This section reports calculated values of the minimum direct gap, volume per atom and maximum zone-centre phonon frequency without LO shift for 6 crystals that contain silicon. All calculations were carried out in the unnamed plane-wave code at the PBEsol level.

| crystal | minimum direct gap (eV) | volume per atom (Å³) | max. phonon at Γ, no LO shift (cm⁻¹) |
|---|---|---|---|
| SiGeO4 (P2) | 4.3 | 13.17 | 1089.8 |
| MgSiSe3 (R-3) | 1.0 | 20.98 | 392.4 |
| Ca2SiO4 (I4/mmm) | 5.1 | 10.51 | 736.5 |
| SiS2 (C222_1) | 2.6 | 23.49 | 551.6 |
| CaMgSi2O6 (C2/c) | 5.1 | 11.00 | 1044.2 |
| Si7Ge (Amm2) | 0.5 | 20.34 | 499.7 |

In general, the volume per atom is smaller where the minimum direct gap is larger. The trend does not hold for all pairs. The minimum direct gap of SiS2 is larger than that of Si7Ge (2.6 eV against 0.5 eV), but its volume per atom is larger (23.49 Å³ against 20.34 Å³). Taken as a group, the 3 crystals that contain oxygen have a mean volume per atom of 11.56 Å³, against 21.60 Å³ for the rest of the table.